# Density, formation energy, density of states near the Fermi level and mean nearest-neighbour distance of crystals of space group Amm2 that contain carbon

The table lists the density, formation energy, density of states near the Fermi level and mean nearest-neighbour distance of 12 crystals of space group Amm2 that contain carbon, calculated with PBEsol in VASP 6.6.1.

| crystal | density (g/cm³) | formation energy (eV/atom) | DOS within 0.2 eV of the Fermi level (states/eV per atom) | mean nearest-neighbour distance (Å) |
|---|---|---|---|---|
| TaNb2C3 | 9.8 | -0.22 | 0.798 | 2.25 |
| Ti6BC3 | 5.2 | -0.60 | 0.782 | 2.15 |
| HfTi3CN | 7.3 | -1.06 | 0.566 | 2.11 |
| V6BC3 | 6.4 | -0.56 | 0.500 | 2.07 |
| Ga2W2BC | 11.7 | 0.29 | 0.449 | 2.27 |
| TaW2CN2 | 15.7 | -0.56 | 0.332 | 2.18 |
| Al2W2BC | 10.8 | 0.15 | 0.332 | 2.13 |
| HfNb3CN3 | 9.8 | -1.29 | 0.307 | 2.19 |
| LiB2C4 | 2.0 | 0.00 | 0.224 | 1.60 |
| Si3Ge2SnC2 | 4.7 | 0.37 | 0.220 | 2.07 |
| Si4Ge3C | 3.9 | 0.24 | 0.133 | 2.16 |
| Si4GeC3 | 3.7 | 0.18 | 0.107 | 1.95 |

Of all entries, Ga2W2BC has the largest mean nearest-neighbour distance, at 2.27 Å, and LiB2C4 the smallest mean nearest-neighbour distance, at 1.60 Å. The density and the mean nearest-neighbour distance tend to rise together: a higher density usually comes with a larger mean nearest-neighbour distance. The tendency does not hold for HfTi3CN and Si4Ge3C. Although HfTi3CN has a higher density (7.3 g/cm³ against 3.9 g/cm³), its mean nearest-neighbour distance is smaller than that of Si4Ge3C (2.11 Å against 2.16 Å).